For 13 crystals with the rock-salt structure, the table gives the Young's modulus, elastic constant C11 and lattice parameter a as calculated with PBEsol. The calculations were run in CP2K 2026.2. The mean atomic mass is taken from the formula of each crystal and does not come from the calculations.

| crystal | Young's modulus (GPa) | C11 (GPa) | a (Å) | mean atomic mass (u) |
|---|---|---|---|---|
| AlN | 519 | 433.5 | 4.07 | 20 |
| VN | 441 | 688.1 | 4.09 | 32 |
| MgO | 293 | 285.3 | 4.25 | 20 |
| ScN | 391 | 418.6 | 4.47 | 29 |
| CoS | 131 | 325.7 | 4.61 | 45 |
| InN | 258 | 283.5 | 4.68 | 64 |
| InC | 165 | 241.2 | 4.79 | 63 |
| YN | 305 | 342.4 | 4.88 | 51 |
| TiAs | 170 | 304.5 | 5.15 | 61 |
| LaAs | 108 | 170.1 | 6.15 | 107 |
| PbSe | 73 | 127.8 | 6.18 | 143 |
| LaTe | 59 | 161.4 | 6.44 | 133 |
| LaBi | 72 | 132.0 | 6.61 | 174 |

Looking at the elastic constant C11 column, VN comes out on top with 688.1 GPa and PbSe at the bottom with 127.8 GPa. Across most of the table, the crystals with a higher elastic constant C11 are also the ones with a higher Young's modulus. This does not hold for CoS and InN. Although CoS has the higher elastic constant C11 of the two (325.7 GPa against 283.5 GPa), its Young's modulus is lower, at 131 GPa against 258 GPa. Likewise, LaTe has a higher elastic constant C11 than PbSe (161.4 GPa and 127.8 GPa), while its Young's modulus is lower than that of PbSe (59 GPa and 73 GPa). The 5 crystals that contain nitrogen have a mean elastic constant C11 of 433.2 GPa, against 218.5 GPa for the rest.